Calculated band gaps of crystals of three elements

The table below lists the band gaps of 10 crystals of three elements, calculated with r2SCAN in GPAW. Prior to these calculations, the crystal structures were relaxed with PBE. The column for the mean atomic mass is derived from the formula of each crystal rather than from the calculations.

<table>
<tr><th>crystal</th><th>structure</th><th>band gap (eV)</th><th>mean atomic mass (u)</th></tr>
<tr><td>Al3BiO6</td><td>R3</td><td>3.10</td><td>38.59</td></tr>
<tr><td>YAl3N4</td><td>P3m1</td><td>2.77</td><td>28.23</td></tr>
<tr><td>BaTiO3</td><td>Amm2</td><td>2.75</td><td>46.64</td></tr>
<tr><td>ZnGeO3</td><td>R-3</td><td>2.71</td><td>37.20</td></tr>
<tr><td>NiSbO3</td><td>R3</td><td>1.63</td><td>45.69</td></tr>
<tr><td>Ga3As2P</td><td>Imm2</td><td>1.11</td><td>65.00</td></tr>
<tr><td>Li3PTe4</td><td>I-42m</td><td>1.00</td><td>70.27</td></tr>
<tr><td>LiBiSe2</td><td>P4mm</td><td>0.50</td><td>93.47</td></tr>
<tr><td>Ti2AlGa</td><td>Pmmm</td><td>0.00</td><td>48.11</td></tr>
<tr><td>W2MoSi6</td><td>Fmmm</td><td>0.00</td><td>70.24</td></tr>
</table>

Averaged over the 4 crystals that contain oxygen, the band gap is 2.55 eV. For the others, the mean is 0.90 eV. A tendency can be observed for the band gap to be smaller in crystals whose mean atomic mass is higher, though not without exceptions. The tendency does not hold for Li3PTe4 and Ti2AlGa. The mean atomic mass is 70.27 u for Li3PTe4 and 48.11 u for Ti2AlGa, but the band gap of Li3PTe4, 1.00 eV, is larger than the 0.00 eV of Ti2AlGa.